This file holds density of states near the Fermi level and work function for 9 films that contain cadmium. The values come from PBEsol calculations run in GPAW 26.7.0.

```
crystal            crystal structure                     film  DOS within 0.2 eV of the Fermi level (states/eV per atom)  work function (eV)
CdAu(11-20)                     R-3m                    9.0 Å                                                       0.35                4.18
ScAlCdAg(110)                  F-43m                    7.0 Å                                                       0.61                4.14
Mg2Al3CdCu2(001)                   –  14 Å, Cd at the surface                                                       0.40                4.10
MgCd3(0001)                        –  10 Å, Mg at the surface                                                       0.37                4.08
CdNiHg2Pb2(11-20)               R-3m                    7.0 Å                                                       0.48                4.06
TiCd(100)                     P4/nmm                    5.7 Å                                                       1.23                3.77
Y3Mg2CdPt3(110)                    –   8 Å, Mg at the surface                                                       0.63                3.76
MgSc2V2Cd(100)                  Cmmm                    3.8 Å                                                       1.53                3.18
La2CdRh2(100)                 P4/mbm                    7.6 Å                                                       0.61                2.53
```

Among these crystals, the density of states near the Fermi level of MgSc2V2Cd(100) is highest, at 1.53 states/eV per atom. The density of states near the Fermi level of CdAu(11-20) is lowest, at 0.35 states/eV per atom. The table shows a trend. Where the work function is larger, the density of states near the Fermi level is mostly lower. Compare TiCd(100) and La2CdRh2(100). TiCd(100) has the larger work function, 3.77 eV against 2.53 eV. But its density of states near the Fermi level is higher, 1.23 states/eV per atom against 0.61 states/eV per atom.